# Comparing crystals that contain lead by bulk modulus and mean nearest-neighbour distance

Using GPAW and WC, we calculated the bulk modulus and mean nearest-neighbour distance for 9 crystals that contain lead, and the table shows the results.

| crystal | bulk modulus (GPa) | mean nearest-neighbour distance (Å) |
|---|---|---|
| LiPb (CsCl type) | 36.1 | 3.051 |
| PbSe (rock salt) | 54.6 | 3.048 |
| Mg2Pb (antifluorite) | 39.7 | 2.955 |
| PbS (rock salt) | 61.2 | 2.948 |
| Ba3PbO (Pm-3m) | 40.4 | 2.943 |
| Sr3PbO (Pm-3m) | 47.0 | 2.775 |
| Ca3PbO (Pm-3m) | 57.4 | 2.602 |
| BaGe2PbO6 (Fm-3m) | 171.3 | 2.103 |
| SrGe2PbO6 (Fm-3m) | 184.6 | 2.074 |

Of all the crystals here, LiPb has the largest mean nearest-neighbour distance (3.051 Å) and SrGe2PbO6 the smallest (2.074 Å). A higher bulk modulus mostly comes with a smaller mean nearest-neighbour distance.

Compare PbSe with Ba3PbO. PbSe has a higher bulk modulus, 54.6 GPa against 40.4 GPa, and still its mean nearest-neighbour distance, at 3.048 Å, is larger than that of Ba3PbO, at 2.943 Å. In Ca3PbO 2.602 Å, Sr3PbO 2.775 Å, Ba3PbO 2.943 Å, one element moves down its group while the rest stay the same, and each step raises the mean nearest-neighbour distance.